Quantum ESPRESSO 7.5 calculations with PBEsol gave the gap between filled and empty levels and defect formation energy of the 13 oxygen interstitials in the table.

| crystal | crystal structure | defect | gap between filled and empty levels (eV) | defect formation energy (eV) |
|---|---|---|---|---|
| LaYH6O6 | P-6 | O interstitial, cell of 29 atoms | 3.967 | 0.3 |
| CsYO2 | P6_3/mmc | O interstitial, cell of 33 atoms | 2.825 | 0.6 |
| LiH2BrO | Cmcm | O interstitial, cell of 41 atoms | 2.801 | 0.6 |
| ScTaPb2O6 | Amm2 | O interstitial, cell of 31 atoms | 2.570 | 0.8 |
| Ga3AlN4 | Pm | O interstitial, cell of 33 atoms | 2.390 | 1.1 |
| CaSeO4 | P6_222 | O interstitial, cell of 37 atoms | 2.271 | 2.0 |
| Al4AsP3 | I-42m | O interstitial, −0.5% biaxial strain in the (001) plane, cell of 41 atoms | 1.445 | -1.9 |
| MnAlInO4 | Imma | O interstitial, cell of 29 atoms | 0.514 | 1.4 |
| GaIn2As2P | P-4m2 | O interstitial, cell of 25 atoms | 0.197 | -1.8 |
| Si14GeC | P-4m2 | O interstitial, cell of 33 atoms | 0.195 | -2.9 |
| YSc2AlN4 | R3m | O interstitial, cell of 33 atoms | 0.085 | 0.2 |
| CoSi | P2_13 | O interstitial, cell of 33 atoms | 0.000 | 2.4 |
| BaB6 | R-3m | O interstitial, +3% biaxial strain in the (111) plane, cell of 29 atoms | 0.000 | -2.0 |

Here the gap between filled and empty levels gives no clear indication of the defect formation energy. The energies refer to neutral defects and to atoms taken from or returned to the pure elements.